## Sheets that contain sulfur compared by layer spacing, energy above the bulk and mean nearest-neighbour distance

For 11 sheets that contain sulfur, we calculated the layer spacing, energy above the bulk and mean nearest-neighbour distance with SevenNet-0+D3(BJ) in SevenNet 0.13.0, and the results are listed in the table.

\begin{tabular}{lrrrr}
\hline
crystal & form & layer spacing (Å) & energy above the bulk (J/m²) & mean nearest-neighbour distance (Å) \\
\hline
W2MoSeS5 & 2 layers & 6.0437 & 0.53 & 2.4168 \\
PtS2 & 2 layers & 4.7062 & 0.63 & 2.3921 \\
WS2 & 2 layers & 6.0120 & 0.52 & 2.4099 \\
W2Se3S & 2 layers & 6.3365 & 0.54 & 2.4725 \\
In2SeS & 3 layers & 8.2044 & 0.31 & 2.5983 \\
MoTeS & 2 layers & 6.8357 & 0.50 & 2.5099 \\
As2S3 & 2 layers & 4.7061 & 0.46 & 2.3147 \\
InBi2SbTe4S2 & 3 layers & 9.7641 & 0.41 & 2.8696 \\
Zr2PtSnS8 & 2 layers & 5.4858 & 0.45 & 2.4742 \\
Hf4Se3S5 & 3 layers & 5.8509 & 0.44 & 2.5664 \\
GaTlSeS & 4 layers & 7.8375 & 0.43 & 2.5283 \\
\hline
\end{tabular}

A larger mean nearest-neighbour distance usually goes with a lower energy above the bulk in this table. This is a tendency, and it has exceptions. W2Se3S and As2S3 run against this: W2Se3S has the larger mean nearest-neighbour distance (2.4725 Å against 2.3147 Å), yet its energy above the bulk is higher (0.54 J/m² against 0.46 J/m²). If we sort the table by mean nearest-neighbour distance, InBi2SbTe4S2 comes out on top with 2.8696 Å and As2S3 at the bottom with 2.3147 Å.